### Density and mean nearest-neighbour distance for a set of crystals of three elements

For 11 crystals of three elements, the density and mean nearest-neighbour distance were calculated with vdW-DF3-opt2 using Quantum ESPRESSO 7.5. The results are given in the table. The column of mean atomic masses follows from the formulas and requires no calculation of the crystals.

| crystal | density (g/cm³) | mean nearest-neighbour distance (Å) | mean atomic mass (u) |
|---|---|---|---|
| InCuPd2 (P4/mmm) | 10.6 | 2.75 | 97.80 |
| IrRuO4 (I4_1md) | 9.3 | 1.96 | 59.55 |
| WSiC2 (Pmc2_1) | 8.8 | 1.92 | 58.99 |
| TaNi6Si4 (P-6m2) | 8.2 | 2.29 | 58.68 |
| Ti3TaGe2 (I4mm) | 8.1 | 2.62 | 78.30 |
| AgAuSn8 (C222) | 8.1 | 2.89 | 125.45 |
| B4As3N (P-43m) | 5.0 | 1.85 | 35.25 |
| Ge2N2O (Cmc2_1) | 4.5 | 1.80 | 37.85 |
| B4AsN3 (P-43m) | 4.3 | 1.70 | 20.02 |
| NaIO3 (P6_3) | 4.1 | 1.95 | 39.58 |
| AlInP2 (Pmn2_1) | 3.6 | 2.42 | 50.94 |

With some exceptions, the crystals with a higher mean atomic mass are also those with a larger mean nearest-neighbour distance. One deviation concerns IrRuO4 and AlInP2: with 59.55 u against 50.94 u, IrRuO4 has the higher mean atomic mass, yet its mean nearest-neighbour distance, 1.96 Å, is smaller than the 2.42 Å of AlInP2. The largest mean nearest-neighbour distance in the table is found for AgAuSn8, with 2.89 Å. The smallest mean nearest-neighbour distance is that of B4AsN3, with 1.70 Å.